The table below lists the maximum atomic spin moment and density of states near the Fermi level of 8 point defects in crystals that contain nickel. All values were calculated with LDA in CP2K. The crystal structures were relaxed beforehand with PBEsol, a different method from the one used for the values here.

```
crystal  crystal structure                        defect  max. spin moment of an atom (μB)  DOS within 0.4 eV of the Fermi level (states/eV per atom)
NiGe                  Pnma                        25% Fe                              1.01                                                       0.39
MnNiSb        half-Heusler  Sb vacancy, cell of 23 atoms                              4.00                                                       0.40
CoNiSi2               Pmm2  Ni vacancy, cell of 31 atoms                              0.00                                                       0.43
FeNi3           Cu3Au type                        25% Zn                              2.90                                                       0.78
NiMoSi        half-Heusler  Ni vacancy, cell of 23 atoms                              0.00                                                       0.95
ScNi3           Cu3Au type                      16.7% Co                              1.16                                                       1.00
CoNi                P4/mmm                        25% Fe                              2.68                                                       1.04
InNi3           Cu3Au type    Sb-doped, cell of 32 atoms                              0.16                                                       1.19
```

No clear connection between the density of states near the Fermi level and the maximum atomic spin moment can be seen in these data.